Below are degree of spin polarisation near the Fermi level and volume per atom of 8 crystals that contain manganese. The values come from PW91 calculations run in VASP.

| crystal | degree of spin polarisation (%) | volume per atom (Å³) |
|---|---|---|
| CsMn2P2 (I4/mmm) | 69.0 | 21.5 |
| VMn2Si (Heusler) | 42.7 | 11.4 |
| Mn3InC (Pm-3m) | 34.4 | 12.0 |
| MnAl2Co (P4/mmm) | 62.9 | 12.1 |
| MnWF6 (R-3) | 100.0 | 16.4 |
| Mn3AlC (Pm-3m) | 39.7 | 11.0 |
| Mn3GaC (Pm-3m) | 40.1 | 11.0 |
| MnAu (CsCl type) | 50.1 | 16.6 |

Degree of spin polarisation near the Fermi level ranges from 34.4 % for Mn3InC to 100.0 % for MnWF6. Crystals with a higher degree of spin polarisation near the Fermi level mostly have a larger volume per atom as well. Mn3GaC and Mn3InC break the pattern. Degree of spin polarisation near the Fermi level: 40.1 % for Mn3GaC, 34.4 % for Mn3InC. Volume per atom: 11.0 Å³ for Mn3GaC, 12.0 Å³ for Mn3InC, so the volume per atom of Mn3GaC is smaller.